**Outward shift of the neighbours and maximum gap near the Fermi level calculated for point defects in crystals that contain antimony**

For 7 point defects in crystals that contain antimony we have calculated the outward shift of the neighbours and maximum gap near the Fermi level with PBEsol, using VASP 6.6.1, and the results are collected in the following table.

```
crystal	crystal structure	defect	mean outward shift of neighbours (Å)	max. gap near the Fermi level (eV)
CdSbSe3	–	Sb vacancy, sheet, cell of 29 atoms	-0.62	0.6
GeSb2Te4	–	Sb vacancy (site 1 of 2), sheet, cell of 27 atoms	-0.11	0.5
InAlSb2	I-42d	Al-on-Sb antisite, cell of 32 atoms	-0.09	0.3
Al4Sb2AsP	R3m	Sb-on-P antisite, cell of 32 atoms	0.18	0.3
TaRuSb	half-Heusler	Ta-on-Sb antisite, cell of 24 atoms	-0.09	0.3
Al3GaSbAs3	R3m	As-on-Ga antisite, cell of 32 atoms	0.12	0.3
BiSb3Te3Se3	–	Se-on-Sb antisite (next to 1 Se and 5 Te), sheet, cell of 20 atoms	0.06	0.3
```

The outward shift of the neighbours spans a range from -0.62 Å for the Sb vacancy in CdSbSe3 up to 0.18 Å for the Sb-on-P antisite in Al4Sb2AsP. On the whole, the maximum gap near the Fermi level is smaller where the outward shift of the neighbours is larger. This is a tendency, not a strict law. The 3 crystals that contain aluminium have a mean outward shift of the neighbours of 0.07 Å, the others one of -0.19 Å.